## Band gap, mean nearest-neighbour distance and surface energy of films that contain aluminium, calculated values

The following table gives band gap, mean nearest-neighbour distance and surface energy for 11 films that contain aluminium. The values were obtained from PBEsol calculations performed with VASP.

\begin{tabular}{lrrrrr}
\hline
crystal & crystal structure & film & band gap (eV) & mean nearest-neighbour distance (Å) & surface energy (J/m²) \\
\hline
Al4Ni3Pt(100) & Cmmm & 11.6 Å & 0.000 & 2.47 & 2.35 \\
Al4CdPt(11-20) & R-3m & 6.4 Å & 0.000 & 2.56 & 1.20 \\
AlAu2(001) & I4/mmm & 13.1 Å & 0.000 & 2.71 & 1.47 \\
Al5As4P(100) & I-4 & 13.4 Å & 0.341 & 2.42 & 1.39 \\
Al3Ir(11-20) & R-3m & 4.3 Å & 0.000 & 2.59 & 1.72 \\
AlGaAsN(11-20) & R3m & 5.3 Å & 0.507 & 2.02 & 0.54 \\
Al5SbAs4(11-20) & R3m & 8.2 Å & 0.856 & 2.46 & 0.71 \\
Al2PN(11-20) & R3m & 8.6 Å & 0.616 & 1.98 & 0.53 \\
AlSb(110) & zinc blende & 6.5 Å & 0.000 & 2.67 & 0.66 \\
Al3Ni(11-20) & R-3m & 4.2 Å & 0.000 & 2.51 & 1.49 \\
NbAlO4(010) & P2\_12\_12 & 9.9 Å & 2.358 & 1.86 & 1.25 \\
\hline
\end{tabular}

As a rule, though not without exception, the crystals with a larger band gap show a smaller mean nearest-neighbour distance. Al5SbAs4(11-20) and AlGaAsN(11-20) run against this tendency. The band gap of Al5SbAs4(11-20) is larger (0.856 eV against 0.507 eV), yet its mean nearest-neighbour distance is larger (2.46 Å against 2.02 Å). The largest mean nearest-neighbour distance in the table belongs to AlAu2(001) (2.71 Å). The smallest belongs to NbAlO4(010) (1.86 Å).